Calculated formation energy and volume per atom of 17 crystals of space group Cm are given below. Method: PBEsol. Program: unnamed code.

```
crystal         formation energy (eV/atom)  volume per atom (Å³)
AlGaO3                               −2.49                  9.99
Ta3CN2                               −1.01                 10.82
Zr2WMoO10                            −2.58                 13.58
HfTiV2Si8                            −0.50                 13.84
Li5In3O4                             −1.29                 13.91
MgCoSn2O4                            −1.31                 14.03
BaSr3CaO5                            −2.77                 16.95
Si3Ge                                 0.01                 20.65
Cu2GeSe3                             −0.17                 21.36
Cd2Cu4Si2TeSe7                       −0.24                 22.87
Al3GaSbAs2P                          −0.33                 23.58
In3CuAu2Sn6                          −0.02                 24.72
CdCoTeSe                             −0.10                 25.53
ZnHg3Se4                             −0.30                 27.09
Al2Ga2Sb3As                          −0.17                 27.20
Al5In3Sb4As4                         −0.04                 28.41
InGe2SbTe5                           −0.10                 29.27
```

As a tendency, formation energy is higher in crystals whose volume per atom is larger. Compare ZnHg3Se4 and Si3Ge: volume per atom 27.09 Å³ against 20.65 Å³, formation energy −0.30 eV/atom against 0.01 eV/atom. Here the larger volume per atom comes with a formation energy that is lower. Similar volume per atom, different formation energy: Zr2WMoO10 (13.58 Å³, −2.58 eV/atom) and HfTiV2Si8 (13.84 Å³, −0.50 eV/atom).